Density, formation energy and band gap in a set of crystals that contain tin

The table below lists the density, formation energy and band gap of 13 crystals that contain tin, as calculated with rVV10 in the unnamed plane-wave code. Unlike the other columns, the mean atomic mass is determined by the formula alone and was not calculated.

```
crystal	mean atomic mass (u)	density (g/cm³)	formation energy (eV/atom)	band gap (eV)
Sn3Te4 (R-3m)	124	6.02	-0.182	0.00
ZrSn3Se8 (P2/m)	90	5.54	-0.525	0.00
SnSe2 (I4/mcm)	92	5.67	-0.252	0.00
ZrSnTe4 (P2/m)	120	6.01	-0.432	0.00
VSnS4 (P-3m1)	50	3.94	-0.657	0.00
Si3Ge2Sn3C4 (P3m1)	53	4.99	0.473	0.00
Hf2Sn2SeS7 (P3m1)	75	5.26	-1.063	0.56
Zr2Sn2SeS7 (P3m1)	60	4.21	-1.069	0.58
Sn4TeS7 (P3m1)	69	4.58	-0.423	0.61
Zn3Sn5O8 (P4mm)	57	5.49	-1.314	1.32
Mg2ZnSn5O8 (Pmm2)	52	5.01	-1.636	1.33
MgZn2Sn5O8 (Pmm2)	55	5.23	-1.476	1.37
Mg3Sn5O8 (P4mm)	50	4.76	-1.800	1.37
```

As a rule, those crystals whose formation energy is higher have a band gap that is smaller. Not every pair follows the trend. Sn4TeS7, whose formation energy is higher than that of VSnS4 (-0.423 eV/atom versus -0.657 eV/atom), has a band gap of 0.61 eV, which is larger than the 0.00 eV found for VSnS4.